GPAW was used with r2SCAN to calculate formation energy and mean nearest-neighbour distance. The calculations cover 7 crystals that contain silicon. The table below gives the results.

| crystal | formation energy (eV/atom) | mean nearest-neighbour distance (Å) |
|---|---|---|
| SiSn (Pmma) | 0.1583 | 2.522 |
| WSiGe (Fdd2) | 0.0786 | 2.626 |
| W2Si3Ge (Cm) | -0.1826 | 2.602 |
| LiCo2Si (Heusler) | -0.2833 | 2.353 |
| CoNi2PdSi8 (Cm) | -0.3210 | 2.324 |
| TiMoSiC (R3m) | -0.4399 | 2.245 |
| HfTi3Si8 (Amm2) | -0.5390 | 2.503 |

For SiSn, the formation energy is 0.1583 eV/atom. No other crystal in the table reaches this value. At the other end, HfTi3Si8 has the lowest formation energy, -0.5390 eV/atom. Sorting by formation energy gives a rough picture of the mean nearest-neighbour distance. Crystals with a higher formation energy mostly also have a larger mean nearest-neighbour distance. The tendency does not hold for every pair. For CoNi2PdSi8, the formation energy is higher than for HfTi3Si8 (-0.3210 eV/atom and -0.5390 eV/atom), but the mean nearest-neighbour distance is smaller (2.324 Å and 2.503 Å).